Each row holds one of 8 films that contain selenium. The columns give the band gap and ionisation energy, calculated with SCAN in VASP. The structures used here come from an earlier relaxation with PBE.

```
crystal           crystal structure                    film  band gap (eV)  ionisation energy (eV)
CdHgTeSe(11-20)                 R3m                   9.1 Å            1.1                     5.5
Zn2Cd3TeSe4(010)                 Cm                   4.3 Å            2.3                     5.9
Cd6Te5Se(10-10)                P31m                  13.9 Å            1.5                     5.6
ZnBeSe2(110)                  I-42d                   9.7 Å            2.9                     6.2
Mg2SeS(11-20)                  P3m1                  10.3 Å            3.5                     6.5
Cd2TeSe(10-10)                    –  8 Å, Te at the surface            1.2                     5.3
BeCd2Se2S(010)                 Imm2                   6.1 Å            1.7                     5.4
PbSe(001)                 rock salt                   9.3 Å            1.0                     4.7
```

The ionisation energy ranges from 4.7 eV for PbSe(001) to 6.5 eV for Mg2SeS(11-20). A higher ionisation energy tends to go with a larger band gap. The rule does not hold for every pair. CdHgTeSe(11-20) and Cd2TeSe(10-10) go against this tendency. CdHgTeSe(11-20) has the higher ionisation energy of the two (5.5 eV against 5.3 eV). Yet its band gap is smaller (1.1 eV against 1.2 eV).